## Computed values of density and mean nearest-neighbour distance for crystals of space group P3m1 that contain sulfur

Calculations with SevenNet-l3i5+D3(BJ) in SevenNet 0.13.0 gave the density and mean nearest-neighbour distance of 6 crystals of space group P3m1 that contain sulfur, which are collected in this table. The column of mean atomic mass was derived from the formulas alone.

```
crystal    density (g/cm³)  mean nearest-neighbour distance (Å)  mean atomic mass (u)
Ga4Te2SeS            4.949                                2.506                 80.64
ZrSnSeS3             4.632                                2.594                 64.18
Zn4CdS5              4.310                                2.349                 53.42
MgCdSeS              4.045                                2.523                 61.94
TiSnS4               3.971                                2.500                 49.14
Mg2SeS               2.757                                2.470                 39.91
```

The calculated density was highest for Ga4Te2SeS (4.949 g/cm³) and lowest for Mg2SeS (2.757 g/cm³). Where the density was higher, the mean atomic mass was usually higher too.

The tendency did not hold for Zn4CdS5 and MgCdSeS. Zn4CdS5 had a density of 4.310 g/cm³ and a mean atomic mass of 53.42 u, while MgCdSeS had 4.045 g/cm³ and 61.94 u, so the higher density came with the lower mean atomic mass. The lower density of MgCdSeS came from the room its atoms took up, 25.424 Å³ per atom against 20.583 Å³ for Zn4CdS5. This outweighed their higher mass.

Calculations of this kind did not show whether all of these crystals can be made, and some of them exist only on paper.